**Computed maximum atomic spin moment, formation energy and band gap on the k-point mesh of crystals that contain sodium**

This page collects 8 crystals that contain sodium together with their maximum atomic spin moment, formation energy and band gap on the k-point mesh, which we calculated with PBE+U using VASP 6.6.1. A gap below 0.1 eV counts as zero.

```
crystal,structure,max. spin moment of an atom (μB),formation energy (eV/atom),gap on the k-point mesh (eV)
Na2CrI6O18,P-1,2.13,-1.12,1.02
NaTi2V6O13,P1,2.25,-2.70,0.77
KNa4CrO4,Pmn2_1,2.85,-1.67,0.85
KNa2Mn2O4,Cmcm,3.73,-1.70,0.28
NaFe2AgF7,Imma,4.43,-2.46,1.40
KNaMnO2,Cccm,4.47,-1.69,1.52
Na2MnP2O7,Imma,4.62,-2.56,2.93
K2NaMn2F7,I4/mmm,4.65,-2.96,3.34
```

The largest maximum atomic spin moment in the table belongs to K2NaMn2F7 (4.65 μB), and the smallest to Na2CrI6O18 (2.13 μB). The maximum atomic spin moment and the band gap on the k-point mesh broadly move together here, with a larger maximum atomic spin moment typically paired with a larger band gap on the k-point mesh. One exception to this is KNa2Mn2O4, which has a larger maximum atomic spin moment than Na2CrI6O18 (3.73 μB against 2.13 μB), yet its band gap on the k-point mesh of 0.28 eV is smaller than the 1.02 eV of Na2CrI6O18. Taken as a group, the 4 crystals that contain manganese have a mean maximum atomic spin moment of 4.37 μB, the others one of 2.92 μB.